## Table of distance to the site's neighbours and change in volume per atom for point defects in crystals that contain nitrogen

7 point defects in crystals that contain nitrogen listed. Their distance to the site's neighbours and change in volume per atom were calculated with PET-OMAD-S, run in UPET 0.3.1.

| crystal | crystal structure | defect | mean distance to neighbours (Å) | change in volume (%) |
|---|---|---|---|---|
| Ti2CN | R-3m | 14.3% Se | 2.37 | 5.787 |
| TaNb4N5 | P-6m2 | 8.33% Bi | 2.44 | 2.893 |
| TaNbCN | P3m1 | 11.1% P | 2.34 | 2.543 |
| GaIn3N4 | Pm | Cd-doped, cell of 32 atoms | 2.25 | 2.037 |
| WN | wurtzite | C-doped, cell of 36 atoms | 2.05 | 0.769 |
| HfTi3N4 | C2/m | 25% O | 2.24 | 0.728 |
| Hf2Ti3N5 | I4/mmm | 20% O | 2.17 | 0.075 |

Distance to the site's neighbours and change in volume per atom tend to rise together here. There are exceptions. Compare TaNb4N5 with 8.33% Bi and Ti2CN with 14.3% Se. TaNb4N5 with 8.33% Bi has the larger distance to the site's neighbours, 2.44 Å against 2.37 Å. But its change in volume per atom is smaller, 2.893 % against 5.787 %.